# Calculated longitudinal speed of sound, Poisson's ratio and mean nearest-neighbour distance for crystals that contain oxygen

We calculated longitudinal speed of sound, Poisson's ratio and mean nearest-neighbour distance for 7 crystals that contain oxygen with rigid-ion Morse in LAMMPS, and the results are collected in the table below.

```json
[
  {"crystal": "ZnSiO3 (Pnma)", "longitudinal speed of sound (km/s)": 8.52, "Poisson's ratio": 0.29, "mean nearest-neighbour distance (Å)": 1.860},
  {"crystal": "ZnCoO2 (Cm)", "longitudinal speed of sound (km/s)": 5.75, "Poisson's ratio": 0.38, "mean nearest-neighbour distance (Å)": 1.966},
  {"crystal": "Li8SiGeO8 (Amm2)", "longitudinal speed of sound (km/s)": 7.89, "Poisson's ratio": 0.33, "mean nearest-neighbour distance (Å)": 1.809},
  {"crystal": "MgZnSiO4 (C2/m)", "longitudinal speed of sound (km/s)": 6.68, "Poisson's ratio": 0.31, "mean nearest-neighbour distance (Å)": 1.744},
  {"crystal": "SnO2 (I4_1/amd)", "longitudinal speed of sound (km/s)": 6.39, "Poisson's ratio": 0.32, "mean nearest-neighbour distance (Å)": 2.029},
  {"crystal": "Zn4SiGe3O12 (R3)", "longitudinal speed of sound (km/s)": 7.89, "Poisson's ratio": 0.29, "mean nearest-neighbour distance (Å)": 1.864},
  {"crystal": "LiTiCrO4 (Imma)", "longitudinal speed of sound (km/s)": 8.05, "Poisson's ratio": 0.27, "mean nearest-neighbour distance (Å)": 1.955}
]
```

Sorting by longitudinal speed of sound mostly sorts by Poisson's ratio in reverse: crystals with a higher longitudinal speed of sound generally show a lower Poisson's ratio. The trend breaks for Li8SiGeO8 and MgZnSiO4. With 7.89 km/s against 6.68 km/s, the longitudinal speed of sound of Li8SiGeO8 is higher, while its Poisson's ratio of 0.33 is higher than the 0.31 of MgZnSiO4. Taking the 4 crystals that contain silicon as one group, their mean longitudinal speed of sound is 7.74 km/s, while the rest of the table averages 6.73 km/s. For longitudinal speed of sound, the range runs from 5.75 km/s for ZnCoO2 up to 8.52 km/s for ZnSiO3.